## Point defects in crystals that contain nitrogen: maximum atomic spin moment and maximum gap near the Fermi level

Calculations with SCAN in VASP 6.6.1 gave the maximum atomic spin moment and maximum gap near the Fermi level listed here. The table holds 11 point defects in crystals that contain nitrogen. Before these calculations, the structures had been relaxed with r2SCAN.

```json
[
  {"crystal": "Si5GeN8", "crystal structure": "Cc", "defect": "Si vacancy (site 4 of 5), cell of 27 atoms", "max. spin moment of an atom (μB)": 0.7, "max. gap near the Fermi level (eV)": 2.74},
  {"crystal": "ScAl2InN4", "crystal structure": "P3m1", "defect": "Sc vacancy, cell of 31 atoms", "max. spin moment of an atom (μB)": 0.6, "max. gap near the Fermi level (eV)": 0.94},
  {"crystal": "AlIn3N4", "crystal structure": "P3m1", "defect": "In vacancy (site 3 of 3), cell of 31 atoms", "max. spin moment of an atom (μB)": 0.6, "max. gap near the Fermi level (eV)": 0.41},
  {"crystal": "Ba3SrH6Se12N2", "crystal structure": "P-6", "defect": "P-doped, cell of 24 atoms", "max. spin moment of an atom (μB)": 0.4, "max. gap near the Fermi level (eV)": 0.36},
  {"crystal": "SiGe5N8", "crystal structure": "Pm", "defect": "10% In", "max. spin moment of an atom (μB)": 0.4, "max. gap near the Fermi level (eV)": 1.94},
  {"crystal": "Si3N4", "crystal structure": "P31c", "defect": "Zn-doped, cell of 28 atoms", "max. spin moment of an atom (μB)": 0.4, "max. gap near the Fermi level (eV)": 4.51},
  {"crystal": "Li5NCl2", "crystal structure": "R-3m", "defect": "C-doped, cell of 32 atoms", "max. spin moment of an atom (μB)": 0.4, "max. gap near the Fermi level (eV)": 1.43},
  {"crystal": "ScAl2N3", "crystal structure": "Cm", "defect": "8.33% C", "max. spin moment of an atom (μB)": 0.3, "max. gap near the Fermi level (eV)": 2.20},
  {"crystal": "AlN", "crystal structure": "wurtzite", "defect": "5.56% C", "max. spin moment of an atom (μB)": 0.3, "max. gap near the Fermi level (eV)": 3.50},
  {"crystal": "ScAlN2", "crystal structure": "R3m", "defect": "Al interstitial, cell of 29 atoms", "max. spin moment of an atom (μB)": 0.2, "max. gap near the Fermi level (eV)": 2.36},
  {"crystal": "YAlN2", "crystal structure": "R-3m", "defect": "Hg-doped, cell of 28 atoms", "max. spin moment of an atom (μB)": 0.1, "max. gap near the Fermi level (eV)": 1.22}
]
```

The maximum gap near the Fermi level ranges from 0.36 eV for P-doped Ba3SrH6Se12N2 to 4.51 eV for Zn-doped Si3N4. Sorting by maximum atomic spin moment gives no clear order in maximum gap near the Fermi level. The two look unrelated in this set.